**Band gap, volume per atom and formation energy in crystals that contain sulfur, calculated values**

The table lists the band gap, volume per atom and formation energy of 16 crystals that contain sulfur, calculated with r2SCAN+D3(BJ) in VASP 6.6.1. The calculations do not establish that each of these crystals can be made, and some exist only on paper.

| crystal | structure | band gap (eV) | volume per atom (Å³) | formation energy (eV/atom) |
|---|---|---|---|---|
| HfTaSnS6 | P3m1 | 0.0 | 21.45 | -1.2073 |
| VReMo2S8 | Pmm2 | 0.0 | 17.29 | -0.9146 |
| AsS | wurtzite | 0.0 | 24.33 | 0.4070 |
| TaWSe3S | P3m1 | 0.0 | 20.65 | -0.8483 |
| ScTaS6 | Pm | 0.0 | 19.43 | -1.2134 |
| CuS | P6_3/mmc | 0.0 | 16.44 | -0.3258 |
| Zr2Te5S | Pm | 0.0 | 28.28 | -0.9237 |
| MoSeS | P3m1 | 0.5 | 19.12 | -0.8950 |
| PtSeS | R3m | 0.5 | 20.37 | -0.4561 |
| In6TeSe2S3 | Cm | 1.0 | 29.15 | -0.6551 |
| Sn4Se7S | Pm | 1.0 | 25.87 | -0.4544 |
| W2SeS3 | Pmm2 | 1.0 | 18.62 | -0.8848 |
| ZnGa2S4 | R-3m | 1.6 | 20.01 | -0.8636 |
| Bi4Se3SCl4 | Pm | 2.0 | 27.62 | -0.8018 |
| AgCSN | P2_1/m | 2.3 | 18.17 | 0.1932 |
| SrS | rock salt | 2.9 | 27.19 | -2.5525 |

The formation energy ranges from -2.5525 eV/atom for SrS to 0.4070 eV/atom for AsS. Sorting the table by band gap leaves the formation energy without a clear pattern.